Using SIESTA with PBE, we calculated the degree of spin polarisation near the Fermi level and density of states near the Fermi level for 15 crystals of space group P4/mmm. The table shows what came out. The crystal structures had been relaxed with PBEsol before these calculations.

```
crystal    degree of spin polarisation (%)  DOS within 0.2 eV of the Fermi level (states/eV per atom)
LaMnGa2                               31.9                                                        0.8
AlFe2Co                               60.2                                                        0.9
Sr2VFeO6                              34.7                                                        0.3
FePt                                  40.5                                                        0.6
La2HfMnO6                             47.4                                                        0.4
LaMg2Mn                               11.8                                                        1.0
MnFeCo6                               15.8                                                        1.4
BaCaCr2O6                             96.9                                                        0.7
Sr2MnCoO6                              9.8                                                        0.6
Ca2MnCoO6                              0.3                                                        0.6
Fe2Ni5Pt                              60.2                                                        0.7
Ba2MnCoO6                             24.1                                                        0.6
Sr2MnFeO6                             30.8                                                        0.2
Co2AgIr                               55.5                                                        1.2
ScV2AgO6                              75.8                                                        0.3
```

Sorting by density of states near the Fermi level leaves the degree of spin polarisation near the Fermi level without a clear pattern. If we split the table, the 8 crystals that contain manganese come to a mean degree of spin polarisation near the Fermi level of 21.5 %, compared with 60.5 % for the others.